## Calculated mean nearest-neighbour distance, minimum optical phonon frequency and density of states near the Fermi level of crystals with the cubic Laves structure

Here you'll find 10 crystals with the cubic Laves structure. For each, the mean nearest-neighbour distance, minimum optical phonon frequency and density of states near the Fermi level were calculated with r2SCAN in VASP 6.6.1.

\begin{tabular}{lrrr}
\hline
crystal & mean nearest-neighbour distance (Å) & min. optical phonon at Γ (cm⁻¹) & DOS within 0.2 eV of the Fermi level (states/eV per atom) \\
\hline
HfTa2 & 2.92 & -53.9 & 2.21 \\
ZrTa2 & 2.94 & -41.0 & 2.12 \\
ZrCo2 & 2.56 & 114.2 & 1.21 \\
YCo2 & 2.68 & 124.4 & 0.96 \\
ScNi2 & 2.56 & 120.5 & 0.68 \\
ZrCr2 & 2.65 & 186.4 & 0.62 \\
LuAl2 & 2.88 & 126.8 & 0.56 \\
BaAl2 & 3.18 & 98.9 & 0.52 \\
BeCu2 & 2.46 & -149.5 & 0.45 \\
CaGa2 & 2.95 & 99.5 & 0.43 \\
\hline
\end{tabular}

BaAl2 comes out on top for mean nearest-neighbour distance with 3.18 Å, while BeCu2 sits at the bottom with 2.46 Å. The minimum optical phonon frequency doesn't follow the mean nearest-neighbour distance in any obvious pattern across this table. Compare ZrTa2 and CaGa2: almost the same mean nearest-neighbour distance, at 2.94 Å and 2.95 Å, but a minimum optical phonon frequency of -41.0 cm⁻¹ against 99.5 cm⁻¹.

Imaginary phonon frequencies are written as negative values below. Their presence means this form of the structure isn't stable.